**Computed density and volume per atom for crystals of space group P6_3/mmc**

The table lists the density and volume per atom of 6 crystals of space group P6_3/mmc, calculated with RPBE in VASP. No calculation is needed for the mean atomic mass, which follows from the formula. As RPBE usually overestimates volumes slightly, the resulting densities are slightly too low.

```
crystal  mean atomic mass (u)  density (g/cm³)  volume per atom (Å³)
Be                       9.01             1.85                  8.11
Sr                      87.62             2.48                 58.55
V                       50.94             5.95                 14.23
Ni                      58.69             8.67                 11.24
Lu                     174.97             9.47                 30.68
Re                     186.21            20.50                 15.08
```

The volume per atom of Sr, 58.55 Å³, is the largest in the table, and that of Be, 8.11 Å³, is the smallest. The mean atomic mass and the volume per atom tend to increase together across the table. An exception is Re: its mean atomic mass is higher than that of Sr (186.21 u against 87.62 u), yet its volume per atom is smaller (15.08 Å³ against 58.55 Å³).